# Table of formation energy and volume per atom: crystals of space group Fm-3m

For 12 crystals of space group Fm-3m, the table shows formation energy and volume per atom. These are results of r2SCAN-L calculations run in VASP.

\begin{tabular}{lrr}
\hline
crystal & formation energy (eV/atom) & volume per atom (Å³) \\
\hline
SrMg3 & -0.0084 & 27.6 \\
LaMg3 & -0.1515 & 25.7 \\
CaMg3 & -0.0525 & 25.1 \\
YMg3 & -0.0985 & 23.8 \\
CaZrF6 & -3.9465 & 19.3 \\
CaHfF6 & -4.0107 & 19.0 \\
CaSnF6 & -3.1608 & 18.7 \\
CaTiF6 & -3.7560 & 17.5 \\
Pt7Sn & -0.1769 & 16.2 \\
CaSiF6 & -3.5476 & 15.2 \\
Rh7Sn & -0.1248 & 14.7 \\
TiCu3 & -0.0515 & 12.9 \\
\hline
\end{tabular}

- The formation energy and the volume per atom show no obvious connection here.
- There is no steady trend in the volume per atom across CaTiF6 17.5 Å³, CaZrF6 19.3 Å³, CaHfF6 19.0 Å³, a series in which one element descends one group.
- SrMg3 has the largest volume per atom in the table, at 27.6 Å³, and TiCu3 the smallest, at 12.9 Å³.
- CaMg3 and TiCu3 have nearly the same formation energy (-0.0525 eV/atom and -0.0515 eV/atom) but clearly different volume per atom: 25.1 Å³ against 12.9 Å³.